## Crystals that contain copper: maximum zone-centre phonon frequency without LO shift, band gap, electronic permittivity and volume per atom

For each of 10 crystals that contain copper, the table gives the maximum zone-centre phonon frequency without LO shift, band gap, electronic permittivity and volume per atom as calculated with r2SCAN+D3(BJ)-ATM in the unnamed code.

\begin{tabular}{lrrrr}
\hline
crystal & max. phonon at Γ, no LO shift (cm⁻¹) & band gap (eV) & electronic relative permittivity & volume per atom (Å³) \\
\hline
VCu3S4 (P-43m) & 452.5 & 1.2 & 7.0 & 19.03 \\
AlCuS2 (P6\_3/mmc) & 509.8 & 1.7 & 6.3 & 18.27 \\
K5CuSb2 (R-3m) & 248.3 & 1.4 & 5.7 & 34.83 \\
AlGaCu2S4 (I-42m) & 453.5 & 1.4 & 6.6 & 18.23 \\
AlGaCu2O4 (R-3m) & 800.2 & 1.7 & 5.4 & 10.32 \\
AlCuSe2 (P6\_3/mmc) & 398.4 & 1.3 & 6.9 & 21.65 \\
AlCuO2 (P6\_3/mmc) & 868.6 & 2.3 & 5.3 & 9.82 \\
Ba2CuO2F (R-3m) & 644.4 & 2.5 & 3.5 & 21.25 \\
TaCu3S4 (P-43m) & 419.5 & 2.1 & 5.9 & 20.27 \\
YCuO2 (R-3m) & 684.8 & 2.9 & 4.6 & 15.20 \\
\hline
\end{tabular}

YCuO2 has the largest band gap (2.9 eV), while VCu3S4 has the smallest band gap (1.2 eV). As a tendency, a larger band gap goes with a lower electronic permittivity. For AlCuS2 and K5CuSb2 the order is different: AlCuS2 has the larger band gap (1.7 eV versus 1.4 eV), while its electronic permittivity (6.3) is higher than that of K5CuSb2 (5.7).